Computed minimum direct gap and lattice parameter a of crystals of space group P3m1 that contain tellurium

Calculated minimum direct gap and lattice parameter a are given here for 14 crystals of space group P3m1 that contain tellurium. The method is PBE, and the program is SIESTA.

```
crystal      minimum direct gap (eV)   a (Å)
Zn6TeSeS4                       0.28  3.9629
ZnSnTeSe                        0.95  4.1519
Zn4Te2SeS                       0.36  4.1621
Mg6TeSeS4                       1.30  4.1850
ZnPbTeSe                        1.15  4.2151
Mg2TeS                          1.50  4.3565
Zn3HgTe4                        0.63  4.4284
MgZn5Sn2Te8                     1.15  4.4636
MgZn5Pb2Te8                     1.29  4.4830
MgZn5Cd2Te8                     0.92  4.4967
MgZn5Hg2Te8                     0.46  4.5114
MgCdTe2                         1.38  4.6388
HgCdTe2                         0.17  4.6625
Pb2TeSe                         1.07  5.3919
```

Of the crystals in the table, Pb2TeSe has the largest lattice parameter a, at 5.3919 Å. The smallest lattice parameter a belongs to Zn6TeSeS4, at 3.9629 Å. Across this table, knowing the lattice parameter a of a crystal says little about its minimum direct gap.

The 4 crystals that contain sulfur have a mean lattice parameter a of 4.1666 Å. For the others the mean is 4.5443 Å. The lattice parameter a hardly separates Zn3HgTe4 (4.4284 Å) from MgZn5Pb2Te8 (4.4830 Å). The minimum direct gap does, at 0.63 eV against 1.29 eV.